Here are defect formation energy and maximum shift of a host atom of 16 point defects in crystals that contain antimony. Every number comes from a PET-OMAD-S calculation in UPET.

| crystal | crystal structure | defect | defect formation energy (eV) | max. shift of a host atom (Å) |
|---|---|---|---|---|
| GaInSbAs | Pmm2 | As-on-Sb antisite, cell of 32 atoms | -0.31 | 0.1 |
| BaHfBiSb | R3m | Ba-on-Hf antisite, cell of 28 atoms | -0.17 | 0.4 |
| Cu4SbAs | P4mm | Cu vacancy (next to 2 As, 8 Cu and 2 Sb), cell of 23 atoms | 0.19 | 0.6 |
| Cu2Ag10Sn3Sb | Pm | Ag vacancy (site 7 of 10), cell of 31 atoms | 0.30 | 0.3 |
| MgAgSb | P4/nmm | Ag vacancy, cell of 23 atoms | 0.34 | 0.1 |
| Al3GaSbN3 | – | Sb vacancy, sheet, cell of 31 atoms | 0.38 | 0.3 |
| Al2BiSb | Pm | Sb-on-Al antisite (site 6 of 6), cell of 24 atoms | 0.78 | 0.2 |
| GeSb2Te2Se2 | – | Te vacancy (3-fold site), sheet, cell of 27 atoms | 1.13 | 0.2 |
| AlGa2Sb2As | Imm2 | As-on-Ga antisite (next to 4 Sb), cell of 30 atoms | 1.24 | 0.1 |
| Ga2SbAs | R3m | As-on-Ga antisite (next to 1 As and 3 Sb), cell of 28 atoms | 1.29 | 0.1 |
| Na4PtRuSb4 | C2/m | Sb vacancy, cell of 29 atoms | 1.38 | 0.5 |
| Ga4SbAs2P | P3m1 | Ga vacancy (next to 1 As and 3 Sb), cell of 31 atoms | 1.43 | 0.4 |
| Nb6AlSb | Pm-3 | Nb-on-Sb antisite, cell of 32 atoms | 1.44 | 0.0 |
| Al3GaSb2P2 | P-4m2 | P-on-Al antisite (next to 2 P and 2 Sb), cell of 32 atoms | 1.87 | 0.1 |
| AlGaInSb3 | Cm | In vacancy (site 2 of 2), cell of 23 atoms | 2.17 | 0.5 |
| ZrGeSb | P4/nmm | Zr vacancy, cell of 23 atoms | 3.98 | 0.1 |

The defect formation energy of the Zr vacancy in ZrGeSb is the highest in the set (3.98 eV), and that of the As-on-Sb antisite in GaInSbAs is the lowest (-0.31 eV). Sorted by maximum shift of a host atom, the defect formation energy values are scattered without a clear pattern.